**Table of density of states near the Fermi level and defect formation energy for point defects in crystals that contain zirconium**

Here we report calculated density of states near the Fermi level and defect formation energy for 10 point defects in crystals that contain zirconium. All values come from PBEsol calculations run in Quantum ESPRESSO.

```
crystal      crystal structure                                               defect  DOS within 0.4 eV of the Fermi level (states/eV per atom)  defect formation energy (eV)
Zr4WC5                    R-3m                     H interstitial, cell of 31 atoms                                                       0.20                          0.54
ZrCuSiAs                P4/nmm                  As-on-Cu antisite, cell of 32 atoms                                                       0.29                          2.44
ZrHf5N6                   C2/m    Zr-on-Hf antisite (site 1 of 3), cell of 36 atoms                                                       0.29                         -0.05
Zr3MoC4                   R-3m    Mo-on-Zr antisite (site 1 of 2), cell of 32 atoms                                                       0.29                          1.96
Zr2HfTiN4                  R3m           Zr vacancy (site 2 of 2), cell of 31 atoms                                                       0.30                          3.12
ZrTa3C4                  Pm-3m  C vacancy (next to 4 Ta and 2 Zr), cell of 31 atoms                                                       0.31                          0.60
ZrHfTiN3                  P2/m    Zr-on-Ti antisite (site 2 of 2), cell of 24 atoms                                                       0.33                         -0.02
ZrTiN2                    R-3m  N vacancy (next to 3 Ti and 3 Zr), cell of 31 atoms                                                       0.37                          3.12
ZrSi                      Cmcm                         Zr vacancy, cell of 23 atoms                                                       0.38                          2.06
Zr2Ti2Si3Ge                 Pm                     O interstitial, cell of 33 atoms                                                       0.42                         -2.05
```

The density of states near the Fermi level and the defect formation energy vary largely independently of each other across the table. At the top end of the density of states near the Fermi level values sits the O interstitial in Zr2Ti2Si3Ge with 0.42 states/eV per atom. At the bottom end is the H interstitial in Zr4WC5 with 0.20 states/eV per atom.